### Calculated surface energy and mean nearest-neighbour distance of films that contain sulfur

Below are the surface energy and mean nearest-neighbour distance of 12 films that contain sulfur, each obtained from a PBEsol calculation in VASP 6.6.1.

```
crystal,crystal structure,film,surface energy (J/m²),mean nearest-neighbour distance (Å)
Te8S(100),C2,11.0 Å,0.20,2.72
BaTaS3(10-10),P6_3/mmc,11.8 Å,0.29,2.61
NaSnS2(11-20),R-3m,3.8 Å,0.37,2.53
CdS(110),zinc blende,8.2 Å,0.42,2.47
LiScS2(11-20),P-6m2,4.3 Å,0.42,2.45
Li2S(110),antifluorite,22.1 Å,0.58,2.43
Zn3CdHgS5(11-20),R3m,5.9 Å,0.40,2.33
CdZnS2(11-20),R3m,3.9 Å,0.35,2.30
MgZn2S3(11-20),P3m1,7.7 Å,0.53,2.29
AgGaS2(110),I-42d,6.0 Å,0.44,2.28
GaCuSeS(010),Cc,11.5 Å,0.46,2.28
AlGaS3(001),C2/m,20.3 Å,0.68,2.27
```

A larger mean nearest-neighbour distance mostly goes with a lower surface energy in this table. One case against the trend: for CdS(110) the mean nearest-neighbour distance is 2.47 Å and the surface energy is 0.42 J/m², for CdZnS2(11-20) the mean nearest-neighbour distance is 2.30 Å and the surface energy is 0.35 J/m². The larger mean nearest-neighbour distance here comes with the higher surface energy. GaCuSeS(010) (2.28 Å) and AlGaS3(001) (2.27 Å) match in mean nearest-neighbour distance. Their surface energy differs: 0.46 J/m² for GaCuSeS(010), 0.68 J/m² for AlGaS3(001). Of all entries, Te8S(100) shows the largest mean nearest-neighbour distance (2.72 Å) and AlGaS3(001) the smallest mean nearest-neighbour distance (2.27 Å).